# The layer spacing, mean nearest-neighbour distance and energy above the bulk of sheets that contain tin compared

The layer spacing, mean nearest-neighbour distance and energy above the bulk of 10 sheets that contain tin were calculated with LDA in VASP, and the results are collected in the following table.

```json
[
  {"crystal": "SnSeS", "form": "3 layers", "layer spacing (Å)": 5.8108, "mean nearest-neighbour distance (Å)": 2.6163, "energy above the bulk (J/m²)": 0.190},
  {"crystal": "SnSe2", "form": "2 layers", "layer spacing (Å)": 5.8272, "mean nearest-neighbour distance (Å)": 2.6997, "energy above the bulk (J/m²)": 0.205},
  {"crystal": "Sn3Se2S4", "form": "2 layers", "layer spacing (Å)": 5.7770, "mean nearest-neighbour distance (Å)": 2.5861, "energy above the bulk (J/m²)": 0.178},
  {"crystal": "SnBiSbS4", "form": "2 layers", "layer spacing (Å)": 12.2756, "mean nearest-neighbour distance (Å)": 2.7453, "energy above the bulk (J/m²)": 0.212},
  {"crystal": "SnO", "form": "3 layers", "layer spacing (Å)": 4.6673, "mean nearest-neighbour distance (Å)": 2.2070, "energy above the bulk (J/m²)": 0.510},
  {"crystal": "HfSnSe2S2", "form": "2 layers", "layer spacing (Å)": 5.8755, "mean nearest-neighbour distance (Å)": 2.5621, "energy above the bulk (J/m²)": 0.186},
  {"crystal": "HfSnSeS3", "form": "2 layers", "layer spacing (Å)": 5.8175, "mean nearest-neighbour distance (Å)": 2.5417, "energy above the bulk (J/m²)": 0.187},
  {"crystal": "TiSnSe2S2", "form": "2 layers", "layer spacing (Å)": 5.7925, "mean nearest-neighbour distance (Å)": 2.4830, "energy above the bulk (J/m²)": 0.237},
  {"crystal": "SnS2", "form": "4 layers", "layer spacing (Å)": 5.7116, "mean nearest-neighbour distance (Å)": 2.5631, "energy above the bulk (J/m²)": 0.172},
  {"crystal": "PtSnS4", "form": "2 layers", "layer spacing (Å)": 5.1825, "mean nearest-neighbour distance (Å)": 2.4041, "energy above the bulk (J/m²)": 0.220}
]
```

- Of all the crystals in the table, SnBiSbS4 has the largest mean nearest-neighbour distance, 2.7453 Å, and SnO the smallest, 2.2070 Å.
- As a rule, though not without exceptions, a larger mean nearest-neighbour distance goes together with a larger layer spacing in this table.
- One exception is SnSeS compared with HfSnSe2S2. Its mean nearest-neighbour distance of 2.6163 Å exceeds the 2.5621 Å of HfSnSe2S2, while its layer spacing of 5.8108 Å is smaller than the 5.8755 Å of HfSnSe2S2.
- A second exception appears when Sn3Se2S4 is compared with HfSnSeS3. Sn3Se2S4 has the larger mean nearest-neighbour distance (2.5861 Å against 2.5417 Å), yet its layer spacing of 5.7770 Å is smaller than the 5.8175 Å found for HfSnSeS3.